The table collects PBEsol results from Quantum ESPRESSO 7.5 for the density of states near the Fermi level and maximum atomic spin moment of 16 crystals that contain cobalt.

```
crystal,structure,DOS within 0.2 eV of the Fermi level (states/eV per atom),max. spin moment of an atom (μB)
MnAl2Co,P4/mmm,0.466,2.108
MnCoS,half-Heusler,0.620,3.130
BaCoS2,P4/nmm,0.687,0.096
SrCoNO2,P4/mmm,0.718,0.360
GaCo,R-3m,0.762,0.818
AlFeCoNi,P4mm,0.861,2.820
CoPdPt,Imm2,0.887,2.065
CoNi2Cu2,R3m,0.950,1.718
CoPd,Cmmm,0.964,1.977
Co5Ni4Pd,P3m1,1.002,1.850
ZnCo3Au3Pd,P4mm,1.022,1.934
Fe2Co2Pt,R3m,1.083,2.753
Co4Ni3,I4/mmm,1.108,1.713
VCo2Sn,Heusler,1.228,1.069
Co3Ru,P6_3/mmc,1.366,1.053
CoNi3,P6_3/mmc,1.491,1.847
```

CoNi3 has the highest density of states near the Fermi level in the table (1.491 states/eV per atom), and MnAl2Co has the lowest density of states near the Fermi level (0.466 states/eV per atom). Across the table, the maximum atomic spin moment does not follow the density of states near the Fermi level in any clear way.